The band gap and effective electron mass tabulated here were calculated for 6 crystals of three elements. The calculations used LDA and were run in GPAW. Prior to these calculations, all structures had been relaxed using PBEsol. The mean atomic mass is not a calculated result but follows directly from the chemical formula.

| crystal | structure | mean atomic mass (u) | band gap (eV) | electron mass (mₑ) |
|---|---|---|---|---|
| ZnSnO3 | R-3 | 46 | 1.321 | 0.18 |
| Ag2ICl | P3m1 | 95 | 0.686 | 0.18 |
| ScInN2 | R3m | 47 | 1.285 | 0.21 |
| Tl2SnSe3 | P-1 | 127 | 0.500 | 0.25 |
| PbPS3 | P2_1/c | 67 | 2.045 | 0.55 |
| Al2PbO4 | Ama2 | 46 | 3.857 | 0.98 |

The band gap ranges from 0.500 eV for Tl2SnSe3 up to 3.857 eV for Al2PbO4. As a rule, though not without exceptions, the crystals with a higher mean atomic mass are those with a smaller band gap. One departure from the trend involves PbPS3 and ZnSnO3. The mean atomic mass is 67 u for PbPS3 and 46 u for ZnSnO3, whereas the band gap is 2.045 eV and 1.321 eV respectively, so the band gap of PbPS3 is larger despite its higher mean atomic mass.